Collected here are 14 crystals that contain tin together with their band gap and mean nearest-neighbour distance, as calculated in SIESTA 5.4.2 with PBEsol+D3.

```
crystal,band gap (eV),mean nearest-neighbour distance (Å)
SnH5CI3N2 (Amm2),0.3,1.6898
Si2SnN4 (P2_1/m),2.2,1.7779
SiGeSn2O8 (P-1),1.2,1.8647
SiSn3O8 (C2/m),0.9,1.9103
SiSnC2 (R3m),0.8,1.9558
CdSnO3 (R3c),0.5,2.0953
CdSnO3 (R-3),0.9,2.1027
KLaSn2O6 (P4/mmm),1.1,2.1952
ZnSnP2 (I-42d),1.0,2.3932
Zn4Ge2SnPbAs8 (C2),0.0,2.4562
GeSnTe3S (P1),0.0,2.5038
SnSe2 (CdI2 type),0.2,2.7415
Cs2SnI6 (Fm-3m),0.0,3.1358
Rb2GeSnI6 (P4/mmm),0.0,3.1905
```

The largest mean nearest-neighbour distance belongs to Rb2GeSnI6 (3.1905 Å) and the smallest to SnH5CI3N2 (1.6898 Å). On the whole, the mean nearest-neighbour distance is smaller where the band gap is larger, although the rule is not strict. One exception is KLaSn2O6, which has a larger band gap than SnH5CI3N2 (1.1 eV against 0.3 eV) but a larger mean nearest-neighbour distance (2.1952 Å against 1.6898 Å).